### Density, lattice parameter a and minimum direct gap: crystals of space group I4_1md that contain selenium

Each of the 8 crystals of space group I4_1md that contain selenium in this table has its density, lattice parameter a and minimum direct gap given, calculated with PBEsol in VASP.

```
crystal  density (g/cm³)  a (Å)  minimum direct gap (eV)
ScAgSeO             6.06  5.141                     1.82
LaAgSeO             7.27  4.730                     1.15
YAgSeO              6.50  5.302                     2.29
In2Se3              4.62  7.504                     1.29
NaBiSeS             5.84  5.746                     0.78
Ga2Se3              4.54  7.063                     1.72
LuAgSeO             8.78  5.220                     2.01
Al2Se3              3.55  7.041                     2.39
```

Crystals with a higher density mostly have a smaller lattice parameter a. Al2Se3 and In2Se3 are one counterexample. The density of In2Se3 (4.62 g/cm³) is higher than that of Al2Se3 (3.55 g/cm³), but the lattice parameter a of In2Se3 (7.504 Å) is larger than that of Al2Se3 (7.041 Å). The lattice parameter a ranges from 4.730 Å for LaAgSeO up to 7.504 Å for In2Se3. In ScAgSeO 5.141 Å, YAgSeO 5.302 Å, LaAgSeO 4.730 Å, one element moves down its group, and the lattice parameter a shows no steady trend.